The following table gives calculated values for 9 films that contain silicon. The work function, mean nearest-neighbour distance and surface energy were computed with LDA, and all runs were performed with VASP.

```
crystal,crystal structure,film,work function (eV),mean nearest-neighbour distance (Å),surface energy (J/m²)
NiSi(100),Pnma,5.0 Å,5.076,2.2430,2.519
Co2PdSi6(10-11),P-3m1,12.4 Å,5.079,2.2787,1.409
NiSi2(111),fluorite,15.5 Å,4.755,2.3038,1.276
TaSi(0001),P6_3/mmc,9.8 Å,4.792,2.4480,1.525
MoSi2(0001),P6_222,13.1 Å,4.460,2.4891,2.351
WSi2(110),I4/mmm,4.5 Å,4.627,2.5234,2.559
TiSiGe(010),Fdd2,6.4 Å,4.203,2.5720,2.064
Hf2Si(101),I4/mcm,4.0 Å,3.886,2.6763,2.431
LaMgSi(110),I4_1md,4.6 Å,3.490,2.6969,1.101
```

The values of mean nearest-neighbour distance are bounded by those of LaMgSi(110) and NiSi(100), at 2.6969 Å and 2.2430 Å respectively. Crystals with a larger mean nearest-neighbour distance tend to have a smaller work function, although the relation is not strict. The comparison of Co2PdSi6(10-11) with NiSi(100) runs against this tendency. Although the mean nearest-neighbour distance of Co2PdSi6(10-11) is larger, at 2.2787 Å compared with 2.2430 Å, its work function of 5.079 eV is larger than the 5.076 eV of NiSi(100).